This table gives calculated values of the minimum direct gap, electron affinity and ionisation energy for 9 films with (110) faces. The calculations used HSE06 as implemented in VASP 6.6.1. The geometries come from an earlier relaxation with PBEsol.

```
crystal	crystal structure	film	minimum direct gap (eV)	electron affinity (eV)	ionisation energy (eV)
CdS(110)	zinc blende	8.2 Å	2.75	3.9	6.6
CuCl(110)	zinc blende	9.4 Å	2.71	3.7	6.4
ZnSe(110)	zinc blende	8.0 Å	3.04	3.3	6.3
BP(110)	zinc blende	20.8 Å	2.28	4.8	5.9
ZnTe(110)	zinc blende	6.4 Å	2.69	3.5	5.7
InAs(110)	zinc blende	4.3 Å	2.26	3.3	5.5
SiGe(110)	zinc blende	9.8 Å, H-capped	1.73	3.2	4.9
CaTe(110)	–	9 Å, Ca at the surface	2.64	2.4	4.9
ScInN2(110)	P4/mmm	11.4 Å	1.63	3.3	4.2
```

There is a tendency for a higher ionisation energy to go with a larger minimum direct gap. The trend does not hold everywhere. Compared with CaTe(110), InAs(110) has a higher ionisation energy (5.5 eV against 4.9 eV), but its minimum direct gap is smaller (2.26 eV against 2.64 eV). The minimum direct gap ranges from 1.63 eV for ScInN2(110) to 3.04 eV for ZnSe(110).